The values in the table below are the band gaps of 8 crystals that contain germanium, calculated with SCAN using VASP 6.6.1. The crystal structures themselves had been relaxed beforehand with HSE06. The mean atomic mass is listed only for reference, since it follows from the formula rather than from the calculations.

```
crystal    structure  mean atomic mass (u)  band gap (eV)
GeSe2         P3_121                  76.9           1.51
ZnGeAs2        I-42d                  72.0           0.39
Zr2TiGeO8       Cmm2                  35.9           2.67
GeO2          P3_121                  34.9           4.02
Mg2GeSnO6       C2/m                  33.6           3.13
MgGeO3           R-3                  29.0           4.81
MgGeO3          Cmcm                  29.0           3.61
Mg2GeO4        I-42d                  26.5           3.94
```

- The largest band gap belongs to MgGeO3 (R-3) and the smallest band gap belongs to ZnGeAs2, with values of 4.81 eV and 0.39 eV.
- The mean atomic mass tends to move opposite to the band gap, in the sense that crystals whose band gap is larger mostly have a lower mean atomic mass.
- An example that does not follow the pattern is GeO2, whose band gap of 4.02 eV exceeds the 3.61 eV of MgGeO3 (Cmcm), while the mean atomic mass of GeO2 (34.9 u) is higher than that of MgGeO3 (Cmcm) (29.0 u).
- If you separate out the 4 crystals that contain magnesium, their mean band gap is 3.87 eV, against 2.15 eV for the remaining ones.